### Calculated volume per atom, formation energy and density for crystals that contain thallium

The table lists volume per atom, formation energy and density for 8 crystals that contain thallium, all calculated with PET-OMat-S+D3(BJ) in UPET.

```
crystal,structure,volume per atom (Å³),formation energy (eV/atom),density (g/cm³)
LiTlC,half-Heusler,14.0,0.72,8.9
Al3Tl3Sb2AsP3,P31m,27.1,-0.01,5.6
Tl2Te5,I4/m,33.7,-0.02,7.4
GaTlSeS,P-6m2,25.9,-0.35,6.2
GaTlS2,P-6m2,24.5,-0.41,5.7
CsTlP2S6,Imm2,26.9,-0.62,3.7
Rb2ScTlCl6,Fm-3m,32.9,-2.11,3.2
Cs2ScTlCl6,Fm-3m,33.7,-2.17,3.6
```

- The highest formation energy in the table is that of LiTlC (0.72 eV/atom), the lowest that of Cs2ScTlCl6 (-2.17 eV/atom).
- Where the density is higher, the formation energy tends to be higher as well.
- Against the trend, GaTlSeS has a formation energy of -0.35 eV/atom, lower than the -0.01 eV/atom of Al3Tl3Sb2AsP3, even though its density of 6.2 g/cm³ is higher than the 5.6 g/cm³ of Al3Tl3Sb2AsP3.